Crystals that contain chlorine, calculated minimum direct gaps

Values of minimum direct gaps for 13 crystals that contain chlorine follow. They were calculated with HSE06@PBE in GPAW. Geometries come from a prior relaxation with r2SCAN. The mean atomic mass is not calculated but follows from the formula.

```
crystal        structure  mean atomic mass (u)  minimum direct gap (eV)
Tl2ICl            P4/mmm                142.78                     2.28
CsTlICl             P4mm                124.91                     3.23
Ba2PCl              R-3m                 85.27                     1.93
CsCl           CsCl type                 84.18                     6.49
Cs2BaSnBr2Cl4     I4/mmm                 82.35                     4.05
Cs2NaBiCl6         Fm-3m                 71.05                     4.84
SrBrCl              Cmmm                 67.66                     6.04
SnClF             P4/nmm                 57.72                     3.90
InCl3               R-3c                 55.29                     3.29
YCl3              P6_3/m                 48.81                     5.45
K3InCl6            Fm-3m                 44.48                     5.11
CsClO3              Pnma                 43.27                     7.32
Ca4Cl5F3           P-43m                 32.88                     6.50
```

The minimum direct gap is largest for CsClO3 (7.32 eV) and smallest for Ba2PCl (1.93 eV). As the minimum direct gap rises, the mean atomic mass mostly falls. The trend does not hold for CsCl and InCl3. CsCl has the larger minimum direct gap, 6.49 eV against 3.29 eV, but its mean atomic mass is higher, 84.18 u against 55.29 u. The minimum direct gap hardly separates CsCl (6.49 eV) from Ca4Cl5F3 (6.50 eV), while the mean atomic mass does, at 84.18 u and 32.88 u.